We ran PBE+rVV10L calculations in VASP 6.6.1 on 6 crystals that contain chromium, and what you see in the table are the resulting densities of states near the Fermi level. Just so it's clear, the relaxation of the structures was done earlier, with PBE. The mean atomic mass column is just worked out from the formula of each crystal.

```
crystal   structure  mean atomic mass (u)  DOS within 0.2 eV of the Fermi level (states/eV per atom)
VCr3C4         Pmmm                  31.9                                                       0.93
VCrO3            R3                  30.2                                                       0.72
CrFeBP       Pmn2_1                  37.4                                                       0.60
CrSb      NiAs type                  86.9                                                       0.56
NbCrW2P2       P4mm                  95.8                                                       0.54
HfTiCrN3       Imm2                  53.4                                                       0.36
```

Now compare density of states near the Fermi level with mean atomic mass: crystals with a higher density of states near the Fermi level mostly have a lower mean atomic mass. Against the trend, VCr3C4 has a higher density of states near the Fermi level than VCrO3, 0.93 states/eV per atom against 0.72 states/eV per atom, and a mean atomic mass that is higher, 31.9 u against 30.2 u. Among these crystals, VCr3C4 has the highest density of states near the Fermi level, 0.93 states/eV per atom, while HfTiCrN3 has the lowest, 0.36 states/eV per atom.